### Bulk modulus, elastic constant C13 and shear modulus of crystals that contain copper

This page collects the calculated bulk modulus, elastic constant C13 and shear modulus of 6 crystals that contain copper, obtained with HISS in the unnamed plane-wave code.

\begin{tabular}{lrrrr}
\hline
crystal & structure & bulk modulus (GPa) & C13 (GPa) & shear modulus (GPa) \\
\hline
Sr2NiCuSb2 & P-6m2 & 57 & 25 & 28.9 \\
MgCu2SiSe4 & I-42m & 65 & 52 & 27.1 \\
Sr2NiCuAs2 & P-6m2 & 69 & 30 & 37.6 \\
Sr2NiCuP2 & P-6m2 & 78 & 36 & 43.5 \\
ScCu & CsCl type & 90 & 53 & 48.6 \\
LaCuO2 & P6\_3/mmc & 112 & 77 & 30.7 \\
\hline
\end{tabular}

The elastic constant C13 ranges from 25 GPa for Sr2NiCuSb2 to 77 GPa for LaCuO2. Crystals with a higher elastic constant C13 mostly have a higher bulk modulus as well. Compare MgCu2SiSe4 and Sr2NiCuAs2: the elastic constant C13 of MgCu2SiSe4 is higher (52 GPa against 30 GPa), but its bulk modulus is lower (65 GPa against 69 GPa). The elastic constant C13 of MgCu2SiSe4 and of ScCu is almost equal, 52 GPa and 53 GPa, yet the bulk modulus differs clearly, 65 GPa against 90 GPa.